For 9 point defects in crystals that contain germanium, the density of states near the Fermi level, outward shift of the neighbours, maximum shift of a host atom and defect formation energy were calculated with PBE. The calculations were run in GPAW 26.7.0, and the results are collected in the table.

```
crystal   crystal structure                                                                defect  DOS within 0.4 eV of the Fermi level (states/eV per atom)  mean outward shift of neighbours (Å)  max. shift of a host atom (Å)  defect formation energy (eV)
SiGe2C                 P3m1                                    Ge-on-C antisite, cell of 36 atoms                                                       0.14                                  0.31                           0.33                         -1.60
NbGe3                 Pm-3n                                   Ge-on-Nb antisite, cell of 32 atoms                                                       0.81                                  0.11                           0.11                          0.38
W3Si4Ge2               Fmm2            Ge-on-W antisite (next to 2 Ge and 8 Si), cell of 27 atoms                                                       0.25                                  0.06                           0.09                          4.33
NiRuGe4                R-3m                                   Ru-on-Ni antisite, cell of 24 atoms                                                       0.51                                  0.04                           0.05                          0.45
Ge                      R-3                            Ge vacancy (site 1 of 2), cell of 31 atoms                                                       0.25                                 -0.04                           0.74                          1.23
Ge7Sn                  Pmm2                                   Ge-on-Sn antisite, cell of 32 atoms                                                       0.06                                 -0.13                           0.13                         -0.14
Si2GeC                   Cm  C vacancy, +2% biaxial strain in the (10-10) plane, cell of 31 atoms                                                       0.17                                 -0.25                           1.60                         -2.80
Ge2Sn                  P3m1                            Ge vacancy (site 7 of 8), cell of 35 atoms                                                       0.24                                 -0.27                           0.60                          2.25
Ge7Pb                  P3m1                            Ge vacancy (site 4 of 7), cell of 31 atoms                                                       0.24                                 -0.61                           2.16                          0.03
```

- Of all crystals in the table, the Ru-on-Ni antisite in NiRuGe4 has the smallest maximum shift of a host atom (0.05 Å) and the Ge vacancy in Ge7Pb the largest (2.16 Å).
- When the crystals are compared by outward shift of the neighbours, those with the larger values are mostly found to have a smaller maximum shift of a host atom.
- An exception is found for the Ge-on-C antisite in SiGe2C and the Ru-on-Ni antisite in NiRuGe4: the outward shift of the neighbours of the Ge-on-C antisite in SiGe2C is larger (0.31 Å against 0.04 Å), yet its maximum shift of a host atom is larger (0.33 Å against 0.05 Å).

In the defect energies, the defects are neutral and the atoms are exchanged with the pure elements.